The following 8 sheets that contain chlorine were calculated with LDA in SIESTA 5.4.2, and the table reports their electron affinity, ionisation energy and band gap. All calculations start from structures relaxed with PBE+D3(BJ).

| crystal | form | electron affinity (eV) | ionisation energy (eV) | band gap (eV) |
|---|---|---|---|---|
| CuTe2Cl | 3 layers | 4.70 | 5.31 | 0.61 |
| Li2ReCl6 | single layer | 5.69 | 6.45 | 0.76 |
| ZrCl2 | 2 layers | 3.30 | 4.18 | 0.88 |
| Re3Se4Cl | single layer | 5.30 | 6.47 | 1.18 |
| Zr2TiSnN4Cl4 | single layer | 5.54 | 6.82 | 1.29 |
| Re3S4Cl | 2 layers | 5.53 | 6.83 | 1.31 |
| NbS2Cl2 | single layer | 4.24 | 5.80 | 1.57 |
| MgZnCl4 | 2 layers | 3.31 | 8.12 | 4.81 |

The ionisation energies and band gaps broadly follow each other: where the ionisation energy is higher, the band gap is mostly larger too. The trend does not hold for Re3Se4Cl and NbS2Cl2. Although the ionisation energy of Re3Se4Cl is higher (6.47 eV compared with 5.80 eV), its band gap of 1.18 eV is smaller than the 1.57 eV of NbS2Cl2. Among the crystals listed, MgZnCl4 has the largest band gap, at 4.81 eV, while CuTe2Cl has the smallest, at 0.61 eV.